**Mean nearest-neighbour distance and surface energy of films with (11-20) faces that contain silicon**

PET-OMat-S calculations in UPET 0.3.1 gave the mean nearest-neighbour distance and surface energy listed here for 14 films with (11-20) faces that contain silicon.

| crystal | crystal structure | film | mean nearest-neighbour distance (Å) | surface energy (J/m²) |
|---|---|---|---|---|
| TaSi2C3(11-20) | P3m1 | 4.2 Å | 1.766 | 1.2 |
| ZrSiC2(11-20) | R3m | 9.9 Å | 1.945 | 1.0 |
| Si2GeSnC2(11-20) | P3m1 | 5.2 Å | 1.974 | 0.9 |
| TaSi2SnC2(11-20) | P3m1 | 6.2 Å | 2.005 | 1.5 |
| Si6SnC(11-20) | R3m | 11.2 Å | 2.135 | 0.9 |
| Si3Ge2C(11-20) | P3m1 | 5.4 Å | 2.156 | 0.7 |
| Co2NiMo2Si4(11-20) | P3m1 | 3.7 Å | 2.279 | 1.7 |
| CoNi2Si6(11-20) | P-3m1 | 5.6 Å | 2.313 | 1.4 |
| NiPtSi(11-20) | P3m1 | 7.8 Å | 2.323 | 1.6 |
| TiTaSi2(11-20) | R-3m | 5.4 Å | 2.506 | 1.8 |
| SiGe2Pb(11-20) | R3m | 10.6 Å | 2.509 | 0.5 |
| EuAl2Si2(11-20) | P-3m1 | 8.4 Å | 2.591 | 0.9 |
| GdZnSi(11-20) | P-6m2 | 10.2 Å | 2.611 | 1.3 |
| Ba2SrSi6(11-20) | P-3m1 | 8.0 Å | 2.745 | 0.5 |

Mean surface energy: 0.7 J/m² for the 3 crystals that contain germanium, 1.3 J/m² for the rest. These data show no clear trend of mean nearest-neighbour distance with surface energy.